Point defects in crystals that contain oxygen: computed maximum gap near the Fermi level and maximum atomic spin moment

In the following table, 14 point defects in crystals that contain oxygen are compared by their maximum gap near the Fermi level and maximum atomic spin moment, each value calculated with LDA in SIESTA. Relaxed structures were taken from a prior step with PBEsol.

```
crystal,crystal structure,defect,max. gap near the Fermi level (eV),max. spin moment of an atom (μB)
Cr2O3,R-3c,"H interstitial, cell of 41 atoms",0.81,2.832
HfTiO4,P2_1,"Ti vacancy, cell of 23 atoms",2.43,0.908
ZrHfSi2O8,I-4m2,"Si vacancy (site 1 of 2), cell of 35 atoms",3.71,0.802
ZrHfGe2O8,I-4,"N-doped, cell of 24 atoms",2.68,0.726
CO2,Ima2,6.25% P,2.61,0.722
BaTaAlPbO6,F-43m,"N-doped, cell of 30 atoms",2.17,0.689
BeO,P4_2/mnm,6.25% N,5.95,0.679
BaZrO3,I4/mcm,"N-doped, cell of 30 atoms",2.09,0.634
ZrO2,Pca2_1,"Nb-doped, cell of 24 atoms",3.11,0.583
CaSiO3,P-1,"B-doped, cell of 30 atoms",4.48,0.466
LiTaO3,Cmcm,"Br-doped, cell of 30 atoms",2.44,0.419
Be3CdO4,Pm,"Ag-doped, cell of 32 atoms",1.46,0.299
MgZnGe2O6,R3,"Zn-on-Ge antisite (site 2 of 2), cell of 40 atoms",2.70,0.202
SnSiO4,I-4,"Bi-doped, cell of 30 atoms",1.95,0.191
```

Of all the entries, BeO with 6.25% N reaches the largest maximum gap near the Fermi level and the H interstitial in Cr2O3 the smallest maximum gap near the Fermi level, at 5.95 eV and 0.81 eV respectively. Here, maximum atomic spin moment and maximum gap near the Fermi level vary without any clear connection between them. N-doped BaTaAlPbO6 and BeO with 6.25% N have nearly the same maximum atomic spin moment, 0.689 μB and 0.679 μB, but clearly different maximum gap near the Fermi level, 2.17 eV and 5.95 eV.